### Films with (010) faces: work function, surface energy and density of states near the Fermi level

Below you will find 13 films with (010) faces with their work function, surface energy and density of states near the Fermi level, all of them computed with PBE in VASP 6.6.1.

```
crystal,crystal structure,film,work function (eV),surface energy (J/m²),DOS within 0.2 eV of the Fermi level (states/eV per atom)
NbW2(010),Cmmm,6.8 Å,4.72,2.99,0.936
Ti2SiGe(010),C2/m,5.5 Å,4.09,1.63,0.998
Ta6CN5(010),Amm2,13.7 Å,4.58,3.16,0.320
TiMo(010),Cmmm,16.4 Å,4.58,2.15,1.199
NiPtSn2(010),Pnnm,3.5 Å,4.42,0.93,0.748
ZrTa3C4(010),P2_1/m,4.8 Å,3.95,3.41,0.666
MnZnPd4(010),P2_1/m,6.2 Å,4.65,1.39,0.403
Zr2TiNbN4(010),C2/m,6.3 Å,3.06,2.45,0.514
CoAuSi2(010),Pmn2_1,11.0 Å,4.80,1.17,0.354
CoMo2S4(010),C2/m,8.0 Å,4.91,0.85,0.648
ZrTiSi4(010),P2_1/m,5.4 Å,4.30,1.64,0.534
ScNb2VB4(010),Amm2,5.0 Å,3.79,3.15,0.852
YVSi2(010),Pmc2_1,10.7 Å,3.16,1.37,0.868
```

Of all the crystals here, TiMo(010) has the highest density of states near the Fermi level (1.199 states/eV per atom), while Ta6CN5(010) has the lowest (0.320 states/eV per atom). The density of states near the Fermi level does not follow the work function in any obvious pattern here.